The maximum zone-centre phonon frequency without LO shift, Debye temperature and bulk modulus of 12 crystals of three elements fill the table below. None of these numbers is measured. MACE computes them all with MACE-MPA-0.

<table>
<tr><th>crystal</th><th>structure</th><th>max. phonon at Γ, no LO shift (cm⁻¹)</th><th>elastic Debye temperature (K)</th><th>bulk modulus (GPa)</th></tr>
<tr><td>Zr2CN</td><td>P4/mmm</td><td>423.2</td><td>723.56</td><td>256.07</td></tr>
<tr><td>CoNi3B2</td><td>Fmm2</td><td>487.4</td><td>579.45</td><td>246.01</td></tr>
<tr><td>ZrWSi4</td><td>F222</td><td>374.7</td><td>518.73</td><td>175.38</td></tr>
<tr><td>NbAlRu2</td><td>P4/mmm</td><td>349.9</td><td>490.44</td><td>262.04</td></tr>
<tr><td>Ru4Si3Ge</td><td>R3</td><td>416.1</td><td>489.18</td><td>170.96</td></tr>
<tr><td>HfGeO4</td><td>Pc</td><td>740.5</td><td>483.77</td><td>183.82</td></tr>
<tr><td>YIn4N5</td><td>C2/m</td><td>505.3</td><td>463.64</td><td>152.72</td></tr>
<tr><td>Fe2CoGe</td><td>F-43m</td><td>239.5</td><td>445.80</td><td>206.34</td></tr>
<tr><td>HfTaN</td><td>P4/nmm</td><td>414.2</td><td>287.06</td><td>195.00</td></tr>
<tr><td>Ni2AgAu</td><td>Pmm2</td><td>205.8</td><td>263.02</td><td>129.66</td></tr>
<tr><td>In3Te2S</td><td>P-3m1</td><td>109.0</td><td>175.33</td><td>31.77</td></tr>
<tr><td>LaAuS2</td><td>Pnnm</td><td>329.2</td><td>172.15</td><td>45.66</td></tr>
</table>

Zr2CN has the highest Debye temperature in the table, 723.56 K, while LaAuS2 has the lowest, 172.15 K. Crystals with a higher Debye temperature mostly have a higher bulk modulus as well. Compare ZrWSi4 with Fe2CoGe. The Debye temperature is higher for ZrWSi4, 518.73 K against 445.80 K, and still the bulk modulus of ZrWSi4 is lower: 175.38 GPa against 206.34 GPa.